This table contains distance to the site's neighbours, change in volume per atom and substitution energy of 13 arsenic-doped crystals, computed at the PET-OMat-S+D3(BJ) level with UPET 0.3.1.

```
crystal       crystal structure                                                              defect  mean distance to neighbours (Å)  change in volume (%)  substitution energy (eV)
AgBC4N4                   P-43m                                          As-doped, cell of 40 atoms                            1.660                   2.9                     2.732
SiO2                   P4_2/mnm                                          As-doped, cell of 24 atoms                            1.932                   4.6                     6.801
GaCuTeS              I2_12_12_1                                          As-doped, cell of 32 atoms                            2.379                   0.7                     1.156
PtSnSe2S2                  P3m1                                          As-doped, cell of 36 atoms                            2.476                  -0.5                     0.630
MgCd2S3                    P3m1                                          As-doped, cell of 24 atoms                            2.550                   1.7                     3.173
WMo3Se3S5                    Pm                                          As-doped, cell of 24 atoms                            2.567                  -0.8                     1.101
WMoSe3S                    P3m1  As-doped, −2% biaxial strain in the (0001) plane, cell of 24 atoms                            2.571                  -0.3                     1.028
In4TeSe2S                  P3m1                                          As-doped, cell of 32 atoms                            2.620                  -0.1                     1.351
Hf2PtS6                   P-3m1                                          As-doped, cell of 36 atoms                            2.649                  -0.2                     2.879
HfSnSeS3                   P3m1                                          As-doped, cell of 24 atoms                            2.650                  -0.3                     2.774
BiSbSe2I2                Pmn2_1                                          As-doped, cell of 24 atoms                            2.759                  -0.5                     1.122
Bi2Sb2Te3Se3                R3m                                          As-doped, cell of 40 atoms                            2.760                  -1.5                     0.634
Sb2Te2S                     R3m                                          As-doped, cell of 35 atoms                            2.991                  -1.5                     0.532
```

Crystals with a higher substitution energy mostly have a larger change in volume per atom as well. An exception is seen for As-doped HfSnSeS3 and As-doped GaCuTeS: As-doped HfSnSeS3 has the higher substitution energy of the two (2.774 eV against 1.156 eV), yet its change in volume per atom is smaller (-0.3 % against 0.7 %). Of the listed crystals, As-doped SiO2 has the highest substitution energy, at 6.801 eV, and As-doped Sb2Te2S the lowest, at 0.532 eV.